# Crystals of space group F-43m compared by densities

This table gives calculated densities of 14 crystals of space group F-43m. The calculations were done with PBEsol in VASP 6.6.1. The mean atomic masses were not computed but derived from the formulas.

| crystal | mean atomic mass (u) | density (g/cm³) |
|---|---|---|
| CaMgFeH6 | 14.03 | 2.863 |
| MgSc4NiO8 | 27.92 | 3.942 |
| MgFe4NiO8 | 31.03 | 5.513 |
| CrFeNi4S8 | 42.79 | 4.932 |
| CaLiNbPbO6 | 44.31 | 5.495 |
| Ga4CdSnO8 | 45.57 | 6.343 |
| BaCaZrHfO6 | 54.31 | 6.426 |
| BaMnWSnO6 | 59.08 | 7.508 |
| BaSrHfSnO6 | 61.81 | 7.387 |
| CsRbAgBiCl6 | 74.79 | 4.116 |
| Hf5GeN8 | 76.94 | 10.247 |
| ZnCd2Ge | 90.71 | 7.761 |
| Nb4AlTe8 | 109.19 | 6.920 |
| LaGdPt4 | 179.41 | 15.769 |

Mean atomic mass and density mostly change together, with higher mean atomic masses going along with higher densities. The trend does not always hold. CsRbAgBiCl6 has a higher mean atomic mass than Ga4CdSnO8 (74.79 u against 45.57 u), yet its density is lower: 4.116 g/cm³ compared with 6.343 g/cm³. The lower density of CsRbAgBiCl6 comes from the room its atoms take up. Each occupies 30.175 Å³ on average, against 11.930 Å³ in Ga4CdSnO8. This more than offsets the heavier atoms of CsRbAgBiCl6, because density is mean atomic mass over volume per atom. The highest density belongs to LaGdPt4 with 15.769 g/cm³, the lowest density to CaMgFeH6 with 2.863 g/cm³. Averaged over the 3 crystals that contain magnesium, the density is 4.106 g/cm³. For the remaining crystals it is 7.537 g/cm³.